## Calculated transverse speed of sound and volume per atom of crystals that contain nickel

The table below gives the calculated transverse speed of sound and volume per atom of 12 crystals that contain nickel, obtained with MACE-MPA-0+D3(BJ) in MACE.

```
crystal         structure  transverse speed of sound (km/s)  volume per atom (Å³)
NiRuSi2              P2_1                              3.56                 11.76
TiNiSi       half-Heusler                              3.75                 13.90
Ti4Ni4Si3Ge         P-43m                              3.62                 14.07
Ti4Ni4SiGe3         P-43m                              3.35                 14.42
TiNiGe       half-Heusler                              3.22                 14.60
ZrTi3Ni4Ge4         P-43m                              3.25                 15.08
ZrTiNi2Ge2          P-4m2                              3.25                 15.56
Zr3TiNi4Ge4         P-43m                              3.23                 16.06
ZrNiGe       half-Heusler                              3.21                 16.60
TiNiSn       half-Heusler                              2.74                 16.95
ZrNiSn       half-Heusler                              3.00                 18.79
CsRbNi2Cl6          P-6m2                              1.78                 25.94
```

The volume per atom generally runs against the transverse speed of sound: where one is higher, the other is usually smaller. Not every pair fits. ZrTiNi2Ge2 has a transverse speed of sound of 3.25 km/s and TiNiGe one of 3.22 km/s, yet the volume per atom of ZrTiNi2Ge2 (15.56 Å³) is larger than that of TiNiGe (14.60 Å³). The largest volume per atom belongs to CsRbNi2Cl6 (25.94 Å³), the smallest volume per atom to NiRuSi2 (11.76 Å³).